Runs in VASP 6.6.1 with mBJ gave the band gaps of the 7 crystals that contain fluorine listed in the table. The crystal structures had been relaxed with PBEsol before these calculations. The mean atomic mass in the table was not calculated in these runs. It follows from the formula.

| crystal | structure | mean atomic mass (u) | band gap (eV) |
|---|---|---|---|
| Ca4OF6 | P4_2/nmc | 26 | 8.144 |
| MnF2 | rutile | 31 | 4.183 |
| CsPbF3 | cubic perovskite | 79 | 3.922 |
| IrF3 | R-3c | 62 | 2.545 |
| Cs2MnF4 | I4/mmm | 57 | 4.856 |
| Pb2OF5 | C2/m | 66 | 1.533 |
| CaF2 | fluorite | 26 | 10.336 |

The band gap ranged from 1.533 eV for Pb2OF5 up to 10.336 eV for CaF2. The table showed a tendency for the mean atomic mass to be lower in crystals whose band gap was larger. Against this tendency, the mean atomic mass of CsPbF3 (79 u) was higher than that of IrF3 (62 u), even though CsPbF3 had the larger band gap (3.922 eV against 2.545 eV).